Calculated maximum zone-centre phonon frequency without LO shift, minimum optical phonon frequency and formation energy, crystals of three elements

The table lists maximum zone-centre phonon frequency without LO shift, minimum optical phonon frequency and formation energy for 13 crystals of three elements. We compute all values with PBEsol in VASP 6.6.1.

```
crystal      structure  max. phonon at Γ, no LO shift (cm⁻¹)  min. optical phonon at Γ (cm⁻¹)  formation energy (eV/atom)
Ag2HgBi          F-43m                                    78                             50.5                      0.2119
Cu2AuSn          F-43m                                   152                             95.3                      0.0382
Ta4SiC3       P6_3/mmc                                   675                             51.7                     -0.6314
W3SnC            Pm-3m                                   679                            -63.2                      0.3451
Zn5CdSe6          P3m1                                   242                             26.9                     -0.6299
Li2ICl            P3m1                                   391                             53.9                     -1.5830
InCu2Ag          P-3m1                                   214                             67.1                      0.1892
HfRuSi    half-Heusler                                   237                            158.9                     -0.4216
Cs2GeCl6         Fm-3m                                   295                             50.0                     -1.4925
CsAgCl2           Cmcm                                   222                             32.2                     -1.2481
Al2CoNi           P2/m                                   423                             88.2                     -0.3276
NaTaO3             R-3                                   780                            112.2                     -2.6998
PbAsO3           Fm-3m                                   600                           -153.9                     -1.1451
```

The maximum zone-centre phonon frequency without LO shift and the minimum optical phonon frequency vary here without any clear connection. For the minimum optical phonon frequency, HfRuSi leads the table with 158.9 cm⁻¹, and PbAsO3 comes last with -153.9 cm⁻¹. In the phonon table, a minus sign marks an imaginary frequency. Such a frequency shows that the crystal is not stable in the form given here.